Crystals of space group Pmn2_1, with volume per atom and density

Calculated volume per atom and density are tabulated for 16 crystals of space group Pmn2_1. Calculations were done with PBE in VASP 6.6.1.

| crystal | volume per atom (Å³) | density (g/cm³) |
|---|---|---|
| In2SbP | 31.070 | 5.109 |
| CdZnS2 | 23.013 | 4.364 |
| LaNbSi2 | 19.869 | 6.017 |
| Lu2Ru2SiGe | 17.698 | 10.208 |
| HfTiSi2 | 16.042 | 7.311 |
| PdPtSiGe | 16.001 | 10.435 |
| HfPtSi2 | 15.674 | 11.382 |
| ScNbRu2Si2 | 15.434 | 7.104 |
| NiPdSiGe | 14.460 | 7.632 |
| CoPtSiGe | 14.318 | 10.285 |
| NiIrSiGe | 14.269 | 10.230 |
| ZrVN | 13.214 | 6.542 |
| Sc2SnPbO6 | 12.928 | 6.574 |
| CoNiSi2 | 11.960 | 6.032 |
| CrCo2ReP2 | 11.636 | 9.943 |
| ZrGeO4 | 11.425 | 5.519 |

The volume per atom and the density vary independently of each other in this set, as far as can be seen. The mean atomic mass in u, divided by the volume per atom in Å³, gives the density once multiplied by 1.6605 to convert to g/cm³. The 3 crystals that contain cobalt have a mean volume per atom of 12.638 Å³, the others a mean of 17.007 Å³.